## Table of mean nearest-neighbour distance, basal-plane Drude plasma energy and basal-plane product of resistivity and mean free path for crystals that contain sulfur

The table below lists the mean nearest-neighbour distance, basal-plane Drude plasma energy and basal-plane product of resistivity and mean free path of 7 crystals that contain sulfur, as calculated with PBE+D3(BJ) in VASP 6.6.1. The mean atomic mass was determined from the chemical formula and not from the calculations.

```
crystal    structure  mean nearest-neighbour distance (Å)  basal-plane Drude plasma energy (eV)  mean atomic mass (u)  basal-plane product of resistivity and mean free path (×10⁻¹⁶ Ω m²)
TaMoSe3S        P3m1                               2.5211                                   2.3                 90.98                                                                 21.8
HfTeS           P3m1                               2.6468                                   2.4                112.72                                                                 39.5
NbMoSe3S        P3m1                               2.5168                                   2.4                 76.30                                                                 21.7
Pt2Te2SeS       P3m1                               2.5770                                   3.7                126.07                                                                 22.2
NbS2        P6_3/mmc                               2.4654                                   3.7                 52.34                                                                 10.8
PdTeS           P3m1                               2.5451                                   5.0                 88.69                                                                 13.4
Pd2Te2SeS       P3m1                               2.5779                                   5.2                 96.51                                                                 12.2
```

Crystals with a higher mean atomic mass tended to have a larger basal-plane product of resistivity and mean free path as well. Compared with NbMoSe3S, Pd2Te2SeS had a higher mean atomic mass, 96.51 u against 76.30 u, and yet a smaller basal-plane product of resistivity and mean free path, 12.2 ×10⁻¹⁶ Ω m² against 21.7 ×10⁻¹⁶ Ω m², contrary to the tendency. The basal-plane product of resistivity and mean free path ranged from 10.8 ×10⁻¹⁶ Ω m² for NbS2 to 39.5 ×10⁻¹⁶ Ω m² for HfTeS.